## Calculated minimum optical phonon frequency, elastic constant C11 and elastic constant C33 for crystals of three elements

Calculated values of minimum optical phonon frequency, elastic constant C11 and elastic constant C33 for 11 crystals of three elements follow. All runs used PET-OMAD-S in UPET.

```
crystal           min. optical phonon at Γ (cm⁻¹)  C11 (GPa)  C33 (GPa)
TiAlN2 (P4/mmm)                            279.56        538     390.98
Ca2NCl (R-3m)                              132.78        128     104.62
NaTlO2 (R-3m)                              129.53        160     109.30
AlBAs2 (P-4m2)                             111.17        166     168.51
Sr2NCl (R-3m)                              107.14         98      87.66
LaAlSi (I4_1md)                             95.52        115     150.48
VW3N4 (P-6m2)                               74.10        564     625.47
Si6SnPb (R3m)                               56.33        114     122.44
TlCu2S2 (I4/mmm)                            34.41         89      59.11
In3Au2Bi (R3m)                              29.72         80      79.83
Cd2AsCl (R3m)                               23.96         68      27.89
```

- The minimum optical phonon frequency is highest for TiAlN2 (279.56 cm⁻¹) and lowest for Cd2AsCl (23.96 cm⁻¹).
- As a rule, a higher elastic constant C11 goes with a higher minimum optical phonon frequency in this table.
- One exception: VW3N4 has a higher elastic constant C11 than Ca2NCl (564 GPa against 128 GPa), while its minimum optical phonon frequency is lower (74.10 cm⁻¹ against 132.78 cm⁻¹).
- Mean minimum optical phonon frequency: 162.08 cm⁻¹ for the 3 crystals that contain aluminium, 73.50 cm⁻¹ for the rest.